### Calculated band gaps of crystals that contain magnesium

In this section we turn to 8 crystals that contain magnesium, whose band gaps were calculated with TPSSh using VASP and are set out in the table below. Before these calculations were made, the structures had been relaxed with a different method, r2SCAN. Unlike the other columns, the mean atomic mass requires no calculation of this kind, since it is fixed by the formula alone.

```
crystal       structure  band gap (eV)  mean atomic mass (u)
MgHgPb2As4          I-4          0.000                 117.4
MgTe        zinc blende          3.297                  76.0
Mg2TeSe           P-4m2          2.736                  63.8
MgSe        zinc blende          3.543                  51.6
CaMgAlAgS4          I-4          3.082                  40.9
Mg2AlAgS4         I-42m          3.271                  39.0
MgMoN2         P6_3/mmc          1.212                  37.1
Mg3BN3           P4/mmm          0.894                  18.0
```

If one sets the band gap against the mean atomic mass, no consistent pattern emerges for these crystals.